# Density, lattice parameter c and mean nearest-neighbour distance across crystals with the wurtzite structure

For 7 crystals with the wurtzite structure the density, lattice parameter c and mean nearest-neighbour distance were computed with HISS, using the unnamed plane-wave code, and the results are listed below. The mean atomic mass in the table is not a calculated result. It follows directly from the formula.

\begin{tabular}{lrrrr}
\hline
crystal & density (g/cm³) & c (Å) & mean atomic mass (u) & mean nearest-neighbour distance (Å) \\
\hline
CdO & 6.7 & 5.6689 & 64.20 & 2.1789 \\
ZnS & 4.1 & 6.2424 & 48.72 & 2.3336 \\
MnO & 4.3 & 5.3359 & 35.47 & 2.0654 \\
MgS & 2.1 & 6.4327 & 28.18 & 2.4439 \\
MgO & 2.9 & 5.0108 & 20.15 & 1.9648 \\
BeO & 3.1 & 4.3485 & 12.51 & 1.6356 \\
BN & 3.6 & 4.1745 & 12.41 & 1.5491 \\
\hline
\end{tabular}

Every crystal has the same position in the table whether it is sorted by lattice parameter c or by mean nearest-neighbour distance. MgS has the largest lattice parameter c, at 6.4327 Å, while BN has the smallest, at 4.1745 Å.